**Mean nearest-neighbour distance and density of crystals that contain indium**

Logged here are 11 crystals that contain indium with their mean nearest-neighbour distance and density, computed at the r2SCAN+rVV10 level using the unnamed plane-wave code. The mean atomic mass is not a calculated result. It follows directly from the formula.

| crystal | mean nearest-neighbour distance (Å) | mean atomic mass (u) | density (g/cm³) |
|---|---|---|---|
| InPd5 (P-62m) | 2.7733 | 107.8 | 11.6 |
| InAg5 (P-62m) | 2.9095 | 109.0 | 10.3 |
| InCu5 (P-62m) | 2.5706 | 72.1 | 9.3 |
| La2ScInO6 (C2/m) | 2.1407 | 53.4 | 6.5 |
| In4SeS (P-3m1) | 2.8379 | 95.1 | 6.2 |
| InCuSe2 (I-42d) | 2.4585 | 84.1 | 5.8 |
| GaIn6Sb7 (R3) | 2.7592 | 115.1 | 5.7 |
| GaIn6As7 (R3) | 2.5660 | 91.6 | 5.6 |
| InPO4 (I4_1/amd) | 1.6510 | 35.0 | 5.3 |
| GaIn6P7 (R3) | 2.4793 | 69.7 | 4.7 |
| InB2N3 (P-6m2) | 1.7643 | 29.7 | 4.3 |

The mean nearest-neighbour distance is largest for InAg5 (2.9095 Å) and smallest for InPO4 (1.6510 Å). By and large, the mean atomic mass rises with the mean nearest-neighbour distance. Crystals whose mean nearest-neighbour distance is larger tend to have a mean atomic mass that is higher. It does not hold for In4SeS against GaIn6Sb7: mean nearest-neighbour distance 2.8379 Å against 2.7592 Å, but mean atomic mass 95.1 u against 115.1 u, so the mean atomic mass of In4SeS is lower. GaIn6P7 2.4793 Å, GaIn6As7 2.5660 Å, GaIn6Sb7 2.7592 Å: here one element moves down its group whilst the others stay fixed, and each step brings a rise in mean nearest-neighbour distance.